### Crystals that contain aluminium: calculated maximum zone-centre phonon frequency without LO shift, mean nearest-neighbour distance and formation energy

The table below lists the maximum zone-centre phonon frequency without LO shift, mean nearest-neighbour distance and formation energy of 15 crystals that contain aluminium, calculated with MACE-MPA-0 in MACE 0.3.16.

```
crystal       structure  max. phonon at Γ, no LO shift (cm⁻¹)  mean nearest-neighbour distance (Å)  formation energy (eV/atom)
ScAl3O6           P-3m1                                   732                               1.9090                      −3.220
CaZrAl2O6          Imm2                                   744                               1.9564                      −3.221
LaAl2BiO6           R32                                   706                               2.0323                      −2.827
Ti2Al3C4       P6_3/mmc                                   835                               2.0427                      −0.441
AlGa4P2N3           R3m                                   640                               2.0631                      −0.438
La2YAlO6          P-6m2                                   836                               2.1269                      −3.438
Nb3AlN4           Pm-3m                                   498                               2.2031                      −0.790
Al6CoNi           P-6m2                                   406                               2.4153                      −0.356
Al6CoAg           P-6m2                                   391                               2.4809                      −0.053
YAlFe3Si       P6_3/mmc                                   391                               2.5262                      −0.407
Al2Ga3Sb3As2         Cm                                   307                               2.5504                      −0.241
La2Al4Ni3Ag3       Amm2                                   335                               2.6346                      −0.396
LaAl6             Pm-3m                                   466                               2.6696                       0.601
Zr2NbAl9           C2/m                                   377                               2.7178                      −0.455
Al4Ga              C2/m                                   253                               2.8463                       0.010
```

- The maximum zone-centre phonon frequency without LO shift ranges from 253 cm⁻¹ for Al4Ga to 836 cm⁻¹ for La2YAlO6.
- Crystals with a larger mean nearest-neighbour distance tend to have a lower maximum zone-centre phonon frequency without LO shift.
- An exception is La2YAlO6: its mean nearest-neighbour distance (2.1269 Å) is larger than that of ScAl3O6 (1.9090 Å), yet its maximum zone-centre phonon frequency without LO shift (836 cm⁻¹) is higher than that of ScAl3O6 (732 cm⁻¹).
- LaAl6 and Al6CoAg likewise do not follow the tendency. With 2.6696 Å, the mean nearest-neighbour distance of LaAl6 is larger than the 2.4809 Å of Al6CoAg, but its maximum zone-centre phonon frequency without LO shift (466 cm⁻¹) is higher than that of Al6CoAg (391 cm⁻¹).
- The mean maximum zone-centre phonon frequency without LO shift is 754 cm⁻¹ for the 4 crystals that contain oxygen and 445 cm⁻¹ for the rest of the set.